**Densities of states near the Fermi level for a set of crystals that contain copper**

Calculations with WC in GPAW provided the densities of states near the Fermi level of 13 crystals that contain copper, which are summarized in the table below. Before these calculations, all structures were relaxed with r2SCAN. The mean atomic mass requires no calculation of the crystal. It is obtained from the formula alone.

| crystal | structure | mean atomic mass (u) | DOS within 0.2 eV of the Fermi level (states/eV per atom) |
|---|---|---|---|
| CuRhAs | P-62m | 80.5 | 0.456 |
| AlCuIr | Imma | 94.2 | 0.441 |
| Cu2Ge | P4/nmm | 66.6 | 0.337 |
| AlCuPt | Imma | 95.2 | 0.382 |
| NiCu2Ag3Sn2 | R3m | 93.4 | 0.341 |
| Cu2Ge | P-62m | 66.6 | 0.288 |
| Cu3AsSe4 | I-42m | 72.7 | 0.342 |
| Al4CuPt | P4/mmm | 61.1 | 0.359 |
| NbCu6Mo | P-6m2 | 71.3 | 0.893 |
| Ni3Cu3Sn2 | Pm | 75.5 | 0.487 |
| Ba2Cu2CS | P-6m2 | 74.3 | 0.231 |
| Al4CuIr | P4/mmm | 60.6 | 0.414 |
| MnCu3Se2S2 | Cmm2 | 58.5 | 0.348 |

Of all entries, Ba2Cu2CS shows the lowest density of states near the Fermi level, 0.231 states/eV per atom, and NbCu6Mo the highest, 0.893 states/eV per atom. For these crystals, knowing the density of states near the Fermi level says little about the mean atomic mass. NiCu2Ag3Sn2 and Cu3AsSe4 have nearly the same density of states near the Fermi level (0.341 states/eV per atom and 0.342 states/eV per atom), but their mean atomic mass differs clearly: 93.4 u against 72.7 u.